The table lists the Young's modulus, bulk modulus, elastic constant C44 and band gap of 11 crystals that contain oxygen, calculated with PBE in GPAW.

| crystal | Young's modulus (GPa) | bulk modulus (GPa) | C44 (GPa) | band gap (eV) |
|---|---|---|---|---|
| ScAlO3 (R-3) | 250 | 198 | 100.92 | 4.44 |
| CaMoO3 (cubic perovskite) | 171 | 187 | 39.54 | 0.00 |
| AlInO3 (cubic perovskite) | 213 | 180 | 92.40 | 0.00 |
| TaAlO4 (I-4m2) | 191 | 180 | 59.10 | 2.33 |
| ZrO2 (P4_2/nmc) | 132 | 166 | 9.24 | 4.06 |
| Ba2TiSnO6 (Fm-3m) | 237 | 150 | 103.63 | 2.70 |
| Sc2AlBiO6 (R-3) | 181 | 140 | 51.56 | 2.84 |
| TiGe2SnO6 (R3m) | 102 | 112 | 27.69 | 1.45 |
| MoGePbO6 (P312) | 96 | 95 | 33.63 | 0.70 |
| SnO (rock salt) | 66 | 93 | 18.44 | 0.00 |
| BaO (rock salt) | 95 | 69 | 36.28 | 2.11 |

Crystals with higher Young's moduli mostly have higher elastic constants C44 as well. ZrO2 and BaO go against this. ZrO2 has the higher Young's modulus (132 GPa against 95 GPa), yet its elastic constant C44, 9.24 GPa, is lower than that of BaO, 36.28 GPa. ScAlO3 and SnO mark the two ends of the range in Young's modulus, with 250 GPa and 66 GPa. Splitting the table by whether the crystals contain aluminium gives a mean Young's modulus of 209 GPa for those 4 and 128 GPa for the others.